Crystals that contain strontium and their calculated band gap and mean nearest-neighbour distance

The table lists the band gap and mean nearest-neighbour distance of 14 crystals that contain strontium, calculated with revTPSS in VASP. The mean atomic mass follows from the formula alone and was not calculated.

\begin{tabular}{lrrrr}
\hline
crystal & structure & mean atomic mass (u) & band gap (eV) & mean nearest-neighbour distance (Å) \\
\hline
SrSi2 & P4\_132 & 48 & 0.0 & 2.6756 \\
SrSi & Cmcm & 58 & 0.0 & 2.8646 \\
SrCuPdGe2 & I-4m2 & 81 & 0.0 & 2.6394 \\
SrCuAgGe2 & I-4m2 & 81 & 0.0 & 2.6668 \\
SrGeN2 & P4/nmm & 47 & 0.0 & 2.0489 \\
SrZn2N2 & P-3m1 & 49 & 0.4 & 2.2381 \\
BaSrIN & R3m & 91 & 1.5 & 2.9154 \\
SrCaSn2O6 & Fm-3m & 46 & 1.6 & 2.1992 \\
SrZrAl2O6 & P4/mmm & 33 & 1.8 & 1.9862 \\
Sr2HfTiO6 & P4/mmm & 50 & 1.9 & 2.1471 \\
Sr2NbBiO6 & I4/m & 57 & 2.0 & 2.1678 \\
SrS & rock salt & 60 & 2.5 & 3.0236 \\
Sr2ZrO4 & I4/mmm & 47 & 3.3 & 2.1777 \\
SrO & rock salt & 52 & 3.3 & 2.5904 \\
\hline
\end{tabular}

The mean nearest-neighbour distance ranges from 1.9862 Å for SrZrAl2O6 to 3.0236 Å for SrS. A higher mean atomic mass generally goes with a larger mean nearest-neighbour distance in this set.

The tendency does not hold for Sr2NbBiO6 relative to SrSi2: with 57 u against 48 u, Sr2NbBiO6 has the higher mean atomic mass, but its mean nearest-neighbour distance of 2.1678 Å is smaller than that of SrSi2, 2.6756 Å. Likewise, Sr2HfTiO6 has a higher mean atomic mass than SrCaSn2O6 (50 u and 46 u, respectively), while the mean nearest-neighbour distance of Sr2HfTiO6 (2.1471 Å) is smaller than that of SrCaSn2O6 (2.1992 Å). For SrSi and Sr2NbBiO6, the mean atomic mass is almost the same (58 u versus 57 u), whereas the mean nearest-neighbour distance differs distinctly (2.8646 Å versus 2.1678 Å).